# Density of states near the Fermi level and work function for films that contain cadmium

Here are density of states near the Fermi level and work function for 13 films that contain cadmium. The calculations used LDA and were carried out in GPAW 26.7.0. The input structures had been relaxed with PBEsol.

| crystal | crystal structure | film | DOS within 0.2 eV of the Fermi level (states/eV per atom) | work function (eV) |
|---|---|---|---|---|
| Hf4CdPt(100) | C2/m | 11.3 Å | 1.3 | 4.34 |
| CdMo6Sn(0001) | – | 9 Å, Cd at the surface | 0.9 | 5.23 |
| Ca2CdHg(110) | – | 10 Å, Cd at the surface | 0.8 | 3.43 |
| Sc2CdAgGe2(10-10) | – | 8 Å, Cd at the surface | 0.7 | 4.52 |
| Y3CdHg2Pt3(110) | – | 8 Å, Hg at the surface | 0.6 | 4.11 |
| YCdPt(110) | I4mm | 12.9 Å | 0.5 | 4.10 |
| Zn2InCdPt4(110) | – | 8 Å, In at the surface | 0.5 | 4.90 |
| Li2TlCd(110) | F-43m | 7.1 Å | 0.4 | 4.09 |
| Mg3Cd3Sn2(0001) | – | 10 Å, Cd at the surface | 0.4 | 4.26 |
| CdGeP2(11-20) | R3m | 6.0 Å | 0.4 | 5.32 |
| ZnCdPt2(110) | – | 8 Å, Cd at the surface | 0.4 | 4.90 |
| CdSnTe2(001) | – | 13 Å, Cd at the surface | 0.3 | 4.97 |
| MgCd3(0001) | P6_3/mmc | 5.0 Å | 0.3 | 4.29 |

The work function ranges from 3.43 eV for Ca2CdHg(110) to 5.32 eV for CdGeP2(11-20). The work function does not follow the density of states near the Fermi level in any clear way here.